The values below are formation energy, lattice parameter a and density of 11 crystals of space group P3m1 that contain sulfur, computed with LDA as implemented in SIESTA.

```
crystal,formation energy (eV/atom),a (Å),density (g/cm³)
ZnCdHg2Te2S2,-0.3200,4.271,6.79
ZnHgTeS,-0.3441,4.215,6.74
In8TeSe4S3,-0.5140,3.985,5.38
In2Pb3S6,-0.5354,3.965,5.77
Pt2Se3S,-0.4008,3.693,9.63
TaPt3Se7S,-0.4745,3.643,9.26
NbWTe2S2,-0.6682,3.388,7.84
Re4Te5SeS2,0.0933,3.305,10.04
NbWSeS3,-1.0797,3.234,6.84
TaW3SeS7,-1.0858,3.179,8.15
NbW3SeS7,-1.0964,3.179,7.45
```

The formation energy generally follows the lattice parameter a: a larger lattice parameter a mostly comes with a higher formation energy. The tendency does not hold for In8TeSe4S3 and Re4Te5SeS2. With 3.985 Å against 3.305 Å, In8TeSe4S3 leads in lattice parameter a, while its formation energy of -0.5140 eV/atom is lower than the 0.0933 eV/atom of Re4Te5SeS2.

Densities obtained with LDA are usually slightly too high, because the volumes are slightly smaller than measured.